### Bulk modulus and maximum zone-centre phonon frequency without LO shift across crystals of three elements

We calculate the bulk modulus and maximum zone-centre phonon frequency without LO shift of 13 crystals of three elements with PET-OMat-S in UPET 0.3.1 and collect the values in the table below.

```
crystal	structure	bulk modulus (GPa)	max. phonon at Γ, no LO shift (cm⁻¹)
MnCoB2	I-4m2	280	737.81
TiNbC2	P4/mmm	268	595.85
HfTi5N6	P2/m	263	599.34
TaRhRu2	P4/mmm	256	204.93
AlFe5Si4	P4/mmm	223	478.50
TiNb3Co8	P3m1	193	357.86
YScN2	P-3m1	171	590.32
Cu2AgIr	P2/m	166	234.69
TiTaSi2	Immm	158	382.72
ZrNiSi2	Pmn2_1	139	403.68
InCuSn2	P-6m2	55	177.17
Ga2SnTe	I-42d	35	221.42
ZnCdBi4	F222	27	127.49
```

Crystals with a higher bulk modulus mostly have a higher maximum zone-centre phonon frequency without LO shift as well. Compare TaRhRu2 with ZrNiSi2: TaRhRu2 has the higher bulk modulus (256 GPa versus 139 GPa) but the lower maximum zone-centre phonon frequency without LO shift (204.93 cm⁻¹ versus 403.68 cm⁻¹). MnCoB2 has the highest bulk modulus in the table, 280 GPa, and ZnCdBi4 the lowest, 27 GPa.